Here we collect calculated values of the lattice parameter c and elastic constant C44 for 9 crystals of space group R3c that contain oxygen. Every value comes from PBEsol calculations run in the unnamed code.

| crystal | c (Å) | C44 (GPa) |
|---|---|---|
| AlGaO3 | 13.20 | 109 |
| ScGaO3 | 13.74 | 74 |
| CdTiO3 | 13.64 | 54 |
| ScAlO3 | 13.15 | 104 |
| TiAlO3 | 13.33 | 87 |
| LiNbO3 | 13.82 | 59 |
| NaNbO3 | 13.72 | 41 |
| AlInO3 | 13.34 | 93 |
| ScInO3 | 14.42 | 71 |

The lattice parameter c ranges from 13.15 Å for ScAlO3 up to 14.42 Å for ScInO3. There is a tendency, rather than a strict rule, for a higher elastic constant C44 to accompany a smaller lattice parameter c. One case running against this is ScInO3, whose elastic constant C44 (71 GPa) exceeds that of NaNbO3 (41 GPa) while its lattice parameter c (14.42 Å) is larger than that of NaNbO3 (13.72 Å). Another counter-example is given by ScGaO3 and CdTiO3. Although ScGaO3 has a higher elastic constant C44 (74 GPa, against 54 GPa for CdTiO3), its lattice parameter c of 13.74 Å is larger than the 13.64 Å found for CdTiO3. The 4 crystals that contain aluminium have a mean lattice parameter c of 13.25 Å, the others a mean of 13.87 Å.